Crystals of space group Cmmm that contain oxygen: calculated lattice parameter c and minimum direct gap

Using SIESTA at the WC level, we have calculated the lattice parameter c and minimum direct gap of 12 crystals of space group Cmmm that contain oxygen. The results are collected in the table below.

```
crystal     c (Å)  minimum direct gap (eV)
TiSiO4      2.799                      1.0
ZrSiO4      2.972                      1.3
Ba3Ti2PbO9  4.114                      1.5
BaSr2Ti3O9  3.920                      2.0
Nb2O5       3.862                      2.1
ZrTiO4      3.118                      2.2
Lu3NbO7     3.774                      2.4
ScTaO4      3.115                      2.5
YTaO4       3.220                      2.6
LaTaO4      3.286                      2.6
Mg3ZnO4     3.005                      3.4
Sr2Cl2O     3.427                      3.7
```

The minimum direct gap and the lattice parameter c do not appear to be related in any systematic way here. Averaged over the 4 crystals that contain titanium, the minimum direct gap is 1.7 eV. For the other crystals the mean is 2.6 eV.